Computed effective electron mass, formation energy and density for crystals of space group Cm

This table gives calculated effective electron mass, formation energy and density for 12 crystals of space group Cm. The calculations used PBEsol and were run in VASP 6.6.1.

| crystal | electron mass (mₑ) | formation energy (eV/atom) | density (g/cm³) |
|---|---|---|---|
| Ta3SbN4O4 | 1.578 | -1.5860 | 8.01 |
| YScIn4N6 | 0.333 | -0.5756 | 6.01 |
| Zn3CdTe4 | 0.077 | -0.3774 | 5.78 |
| MgZn2Cd2O5 | 0.111 | -1.5247 | 5.70 |
| AlGa5N6 | 0.185 | -0.7660 | 5.67 |
| Zr3HfO8 | 2.422 | -3.5049 | 5.50 |
| Al2Ga2InN5 | 0.197 | -0.8230 | 5.36 |
| Al2In3Sb2P3 | 0.066 | -0.1976 | 4.59 |
| Mg5HgTe6 | 0.153 | -0.7024 | 4.48 |
| MgGeO3 | 0.235 | -2.0466 | 4.45 |
| Al3Sb2As | 0.104 | -0.1939 | 4.08 |
| Li7AgO4 | 0.635 | -1.5834 | 3.33 |

In this set, the density and the effective electron mass seem to vary independently of each other. By density, Ta3SbN4O4 comes out on top with 8.01 g/cm³ and Li7AgO4 at the bottom with 3.33 g/cm³. The mean density is 6.26 g/cm³ among the 4 crystals that contain nitrogen and 4.74 g/cm³ among the others.